**Calculated transverse speed of sound, longitudinal speed of sound, Poisson's ratio and Young's modulus of crystals that contain oxygen**

Using VASP 6.6.1, I obtained the transverse speed of sound, longitudinal speed of sound, Poisson's ratio and Young's modulus of 7 crystals that contain oxygen at the RPBE level. These calculated values are listed in the table.

| crystal | structure | transverse speed of sound (km/s) | longitudinal speed of sound (km/s) | Poisson's ratio | Young's modulus (GPa) |
|---|---|---|---|---|---|
| TiO2 | rutile | 5.1 | 9.04 | 0.26 | 267 |
| TiSnO4 | Cmmm | 4.2 | 7.46 | 0.27 | 237 |
| SnO2 | rutile | 3.5 | 6.40 | 0.28 | 207 |
| Ba2TaAlO6 | Fm-3m | 3.4 | 6.01 | 0.26 | 212 |
| Sc2TeO2 | I4/mmm | 2.8 | 5.22 | 0.30 | 98 |
| NaLaO2 | I4_1/amd | 2.7 | 5.12 | 0.31 | 88 |
| Na2LaLuO4 | I-4m2 | 2.8 | 5.08 | 0.27 | 118 |

Of the crystals in the table, TiO2 has the highest longitudinal speed of sound, 9.04 km/s, and Na2LaLuO4 has the lowest, 5.08 km/s. As a rule, though not without exception, a crystal with a higher transverse speed of sound also has a higher longitudinal speed of sound here. I find a departure from this tendency in Na2LaLuO4 and NaLaO2. The transverse speed of sound is 2.8 km/s for Na2LaLuO4 and 2.7 km/s for NaLaO2, so it is higher for Na2LaLuO4, yet the longitudinal speed of sound of Na2LaLuO4, 5.08 km/s, is lower than the 5.12 km/s of NaLaO2.